## Crystals of space group P-3m1: calculated minimum optical phonon frequency, density and birefringence

The minimum optical phonon frequency, density and birefringence of 20 crystals of space group P-3m1 are tabulated below. I obtained them from calculations with PBEsol, carried out in VASP.

| crystal | min. optical phonon at Γ (cm⁻¹) | density (g/cm³) | birefringence, extraordinary less ordinary index |
|---|---|---|---|
| LaYO3 | 72.0 | 6.3 | -0.034 |
| ZnCd2F6 | 53.4 | 6.1 | 0.006 |
| Ca3SeS2 | 111.5 | 3.1 | -0.006 |
| K2AgCl3 | 55.7 | 3.1 | -0.089 |
| ScAl2GaO6 | 114.0 | 4.4 | -0.095 |
| La2SO2 | 105.8 | 5.9 | 0.009 |
| Mg2GeO4 | 122.0 | 4.0 | 0.068 |
| La2O3 | 103.9 | 6.8 | -0.016 |
| AlGaCu2O4 | 60.9 | 5.7 | -0.319 |
| Mg2SnO4 | -44.6 | 4.6 | 0.096 |
| Ca3ZrTi2O9 | -191.7 | 4.1 | -0.020 |
| K2GeF6 | 75.1 | 3.5 | -0.014 |
| K2PtF6 | 31.4 | 4.8 | -0.047 |
| Y2SO2 | 140.7 | 5.0 | -0.022 |
| Lu2SO2 | 102.5 | 9.1 | -0.030 |
| Y2O3 | 140.1 | 5.7 | -0.042 |
| Na2PtF6 | -111.1 | 5.2 | -0.078 |
| Y2CN2O2 | 120.2 | 4.3 | 0.315 |
| KTlBr2 | 40.0 | 4.7 | -0.021 |
| Ca2CdO3 | 108.8 | 5.0 | -0.036 |

Of all entries, Y2CN2O2 shows the highest birefringence (0.315), while AlGaCu2O4 shows the lowest birefringence (-0.319). Knowing the density of a crystal in this set tells me little about its birefringence. Reading the phonon frequencies: I have written imaginary frequencies with a minus sign, and any such frequency shows that the structure is not stable in this form.